This table collects 10 crystals of space group F-43m. Their maximum zone-centre phonon frequency without LO shift and minimum optical phonon frequency were calculated with UPET at the PET-OMat-S level.

```
crystal	max. phonon at Γ, no LO shift (cm⁻¹)	min. optical phonon at Γ (cm⁻¹)
In2NiAg	142.6	50.6
MnNiPdGe	211.4	106.3
NiCu2Ag	221.4	152.9
LaLuCrGa6	251.5	58.2
GaFe2Co	262.9	205.4
LiAgAuSn	270.4	92.1
Ti4AlCuSe8	328.4	80.9
Ta4FeS8	408.7	68.6
FeMo4S8	429.9	105.1
AlGaRu4O8	623.6	150.6
```

For these crystals, maximum zone-centre phonon frequency without LO shift and minimum optical phonon frequency vary largely independently of each other. Of the crystals in the table, 3 contain gallium. Their mean minimum optical phonon frequency is 138.1 cm⁻¹, while the rest average 93.8 cm⁻¹. The minimum optical phonon frequency spans from 50.6 cm⁻¹ for In2NiAg up to 205.4 cm⁻¹ for GaFe2Co. These calculations cover properties, not whether a crystal can be made, and some of the crystals listed are purely hypothetical.